Point defects in crystals that contain indium and their maximum shift of a host atom and outward shift of the neighbours

This table covers 10 point defects in crystals that contain indium. For each, it gives the maximum shift of a host atom and outward shift of the neighbours. We calculated them with PET-OMAD-S in UPET 0.3.1.

| crystal | crystal structure | defect | max. shift of a host atom (Å) | mean outward shift of neighbours (Å) |
|---|---|---|---|---|
| AlGaInSb3 | Cm | In vacancy (site 2 of 2), cell of 23 atoms | 0.46 | −0.36 |
| Al2In3AsP4 | Cm | P vacancy (site 2 of 4), cell of 29 atoms | 0.38 | −0.20 |
| Ga3InSb4 | P-43m | Ga-on-Sb antisite, cell of 32 atoms | 0.26 | −0.19 |
| In3SbAsP | Pm | As-on-In antisite (site 1 of 6), cell of 24 atoms | 0.11 | −0.04 |
| LiTa2InN4 | I-4m2 | Li-on-In antisite, cell of 32 atoms | 0.17 | −0.02 |
| Y3Sc2InN6 | Pmm2 | In-on-Y antisite (site 3 of 3), cell of 24 atoms | 0.06 | 0.00 |
| Li2In2Ag | R3m | Li-on-Ag antisite, cell of 35 atoms | 0.15 | 0.02 |
| Ga4InCu3O8 | Pmm2 | Cu vacancy (site 2 of 3), cell of 31 atoms | 0.47 | 0.14 |
| AlInBiAs | Pmm2 | In-on-Al antisite, cell of 32 atoms | 0.15 | 0.14 |
| AlGaInSb2P | C222_1 | Sb-on-P antisite, cell of 24 atoms | 0.22 | 0.19 |

The outward shift of the neighbours ranges from −0.36 Å for the In vacancy in AlGaInSb3 to 0.19 Å for the Sb-on-P antisite in AlGaInSb2P. There is no clear trend between the maximum shift of a host atom and the outward shift of the neighbours among these crystals.